Calculated minimum direct gap and effective hole mass of crystals that contain scandium

For 7 crystals that contain scandium we have calculated the minimum direct gap and effective hole mass with TASK, using VASP 6.6.1, and the results are collected in the following table. All crystal structures were first relaxed with a different method, namely r2SCAN, and then used in these calculations.

\begin{tabular}{lrr}
\hline
crystal & minimum direct gap (eV) & hole mass (mₑ) \\
\hline
YScN2 (Pmmn) & 0.94 & 0.4 \\
ScAl2CNO (R-3m) & 1.20 & 0.4 \\
Sc2AlIn2N5 (R3m) & 2.43 & 0.6 \\
ScIn5N6 (P-4m2) & 0.95 & 0.6 \\
ScInN2 (Pmmn) & 2.88 & 0.6 \\
ScGa5N6 (P-4m2) & 2.96 & 0.7 \\
ScAl5N6 (P-4m2) & 3.90 & 1.3 \\
\hline
\end{tabular}

The minimum direct gap spans a range from 0.94 eV for YScN2 up to 3.90 eV for ScAl5N6. As a broad tendency, the crystals with the larger effective hole mass are also those with the larger minimum direct gap, but the tendency admits exceptions. ScIn5N6 is an exception: its effective hole mass is larger than that of ScAl2CNO (0.6 mₑ against 0.4 mₑ), yet its minimum direct gap is smaller, 0.95 eV against 1.20 eV.